Using the unnamed code at the rVV10 level, we calculated the bulk modulus, Young's modulus and volume per atom of 13 crystals of space group P2/m. The results are tabulated below.

```
crystal     bulk modulus (GPa)  Young's modulus (GPa)  volume per atom (Å³)
MoSnS4                    42.2                   64.1                21.528
Sb4Te4SeS                 35.7                   51.7                31.577
Hf3TaSe6S2                38.0                   61.4                24.174
GeSeS                     38.5                   47.4                22.123
TiPtSe4                   41.1                   50.1                22.595
TiPdS4                    43.2                   56.4                19.376
HfPtSe4                   38.2                   49.9                24.121
ZrPdS4                    40.1                   51.8                20.928
BiSbTe3                   34.0                   49.4                35.201
BiSbSe2S                  39.1                   56.6                27.991
HfPdTe4                   37.4                   35.6                29.258
ZrTaSn2Se8                33.7                   42.5                26.512
AsPTe3                    38.2                   55.2                28.520
```

Of the crystals listed, BiSbTe3 has the largest volume per atom (35.201 Å³) and TiPdS4 the smallest (19.376 Å³). Sorting the table by volume per atom shows the bulk modulus generally decreasing, with some exceptions. Compare HfPdTe4 with ZrTaSn2Se8: the former has the larger volume per atom, at 29.258 Å³ against 26.512 Å³, but its bulk modulus of 37.4 GPa is higher than the 33.7 GPa of ZrTaSn2Se8.

These results say nothing about whether every crystal listed can actually be made. Some are known only as calculated structures.